Results for point defects in crystals that contain sulfur: change in volume per atom and distance to the site's neighbours

For 13 point defects in crystals that contain sulfur, the change in volume per atom and distance to the site's neighbours were calculated with PET-OMat-S in UPET 0.3.1. The values are collected in the following table.

```
crystal     crystal structure                      defect  change in volume (%)  mean distance to neighbours (Å)
Pb2SeS                 P4/mmm                      10% As                 1.139                           3.0137
Cu2ZnSnS4                 I-4  Be-doped, cell of 32 atoms                -3.658                           2.1491
NaS                     P-62m                    16.7% Cl                 1.800                           2.8476
Cd3Hg2SeS4              I-4m2  Al-doped, cell of 30 atoms                -1.403                           2.3059
CuAsS                    Pnma                     12.5% P                -1.313                           2.3203
Cr2CuS4                spinel  Zn-doped, cell of 28 atoms                 1.730                           2.3277
Cd2HgS3                  P3m1                      25% In                 2.434                           2.5948
Pb8SeS7                  P2/m                    6.25% Sb                 0.574                           2.9156
Zn2BeCd3S6               P3m1  Bi-doped, cell of 36 atoms                 1.406                           2.7121
SnSeS                      Cm                      25% As                -0.214                           2.7436
HgS               zinc blende                     3.7% Cl                 0.852                           2.9303
Co3S4                   Fd-3m                    16.7% Al                 6.936                           2.2713
Ba2S3                  I4_1md                       25% Y                -7.832                           2.8199
```

The largest change in volume per atom in the table belongs to Co3S4 with 16.7% Al (6.936 %), the smallest to Ba2S3 with 25% Y (-7.832 %). The values in the table reveal no clear connection between change in volume per atom and distance to the site's neighbours.